For 8 crystals of space group Pm that contain oxygen, the band gap, volume per atom and density were calculated with PBEsol using VASP 6.6.1, and the results are collected below.

| crystal | band gap (eV) | volume per atom (Å³) | density (g/cm³) |
|---|---|---|---|
| ZrTi3O8 | 2.92 | 17.52 | 2.865 |
| Nb2VMoO8 | 0.00 | 11.01 | 5.792 |
| ZrNb2Pb3O9 | 0.00 | 13.59 | 8.494 |
| VSbO5 | 0.56 | 12.66 | 4.734 |
| Zr2HfPb3O9 | 2.58 | 14.33 | 8.700 |
| NbIr2WO8 | 0.00 | 11.09 | 9.844 |
| TaBiSe2O2 | 1.02 | 20.55 | 7.808 |
| NbVIr2O8 | 0.00 | 10.73 | 8.467 |

Averaged over the 4 crystals that contain niobium, the band gap is 0.00 eV, against 1.77 eV for the rest. In most cases, the larger the band gap, the larger the volume per atom. Compared with TaBiSe2O2, ZrTi3O8 has a larger band gap (2.92 eV versus 1.02 eV) and yet a smaller volume per atom (17.52 Å³ versus 20.55 Å³).

PBEsol tends to give band gaps below the measured values.